For 6 point defects in crystals that contain germanium, change in volume per atom and distance to the site's neighbours were calculated with PBEsol, using CP2K 2026.2.

| crystal | crystal structure | defect | change in volume (%) | mean distance to neighbours (Å) |
|---|---|---|---|---|
| CsGeI3 | R3m | 8.33% S | -6.14 | 2.41 |
| Si4Ge5Sn | Cm | B-doped, cell of 30 atoms | -2.90 | 2.14 |
| Ge | P4_32_12 | Ni-doped, cell of 48 atoms | -1.51 | 2.35 |
| Ca2Ge | Pnma | 12.5% As | -0.53 | 3.24 |
| Si3GeSn4 | Pmm2 | 8.33% As | 0.78 | 2.67 |
| Si2Ge3Sn | P3m1 | Sb-doped, cell of 36 atoms | 1.99 | 2.72 |

A larger change in volume per atom is mostly found in crystals whose distance to the site's neighbours is larger. An exception: CsGeI3 with 8.33% S has a larger distance to the site's neighbours than B-doped Si4Ge5Sn (2.41 Å against 2.14 Å), while its change in volume per atom is smaller (-6.14 % against -2.90 %).

Sb-doped Si2Ge3Sn has the largest change in volume per atom in the table, 1.99 %, and CsGeI3 with 8.33% S the smallest, -6.14 %. 3 crystals here contain silicon. Their change in volume per atom averages -0.04 %, against -2.73 % for the others.